## A table of films with (11-20) faces with their minimum direct gap, electron affinity and mean nearest-neighbour distance

For 14 films with (11-20) faces, the table gives the minimum direct gap, electron affinity and mean nearest-neighbour distance. These are calculated values, obtained with rev-vdW-DF2 in CP2K.

```
crystal            crystal structure                    film  minimum direct gap (eV)  electron affinity (eV)  mean nearest-neighbour distance (Å)
Pb2SeS(11-20)                   R-3m                   4.3 Å                      1.7                    3.21                                 2.78
GeSnTeSe(11-20)                  R3m                   8.5 Å                      0.9                    4.04                                 2.74
ZnCdTe2(11-20)                  P3m1                   8.8 Å                      1.7                    3.71                                 2.69
PdTeSe(11-20)                   P3m1                   3.9 Å                      0.7                    4.35                                 2.57
CdHgS2(11-20)                   P3m1                   8.3 Å                      1.3                    4.85                                 2.52
CdZnS2(11-20)                   P3m1                   5.9 Å                      2.1                    4.15                                 2.36
LaYO3(11-20)                    P3m1                   3.8 Å                      2.9                    1.89                                 2.18
Al2CS(11-20)                    R-3m                   6.4 Å                      0.6                    4.26                                 2.08
AlGaAsN(11-20)                  P3m1                   3.6 Å                      2.1                    3.29                                 1.98
InBSbN(11-20)                   P3m1                   7.2 Å                      0.3                    4.26                                 1.84
Al5B5Sb2N8(11-20)                  –  7 Å, Sb at the surface                      1.4                    3.94                                 1.69
Al5B5As2N8(11-20)                  –  7 Å, As at the surface                      1.6                    3.95                                 1.67
Al5B5P2N8(11-20)                   –   7 Å, P at the surface                      1.8                    3.82                                 1.65
AlBN2(11-20)                       –   7 Å, N at the surface                      2.4                    2.73                                 1.60
```

As a rule of thumb, a larger minimum direct gap goes with a smaller electron affinity in this table, with some exceptions. One exception: CdZnS2(11-20) has a larger minimum direct gap than Pb2SeS(11-20) (2.1 eV against 1.7 eV), while its electron affinity is larger (4.15 eV against 3.21 eV). The minimum direct gap ranges from 0.3 eV for InBSbN(11-20) up to 2.9 eV for LaYO3(11-20).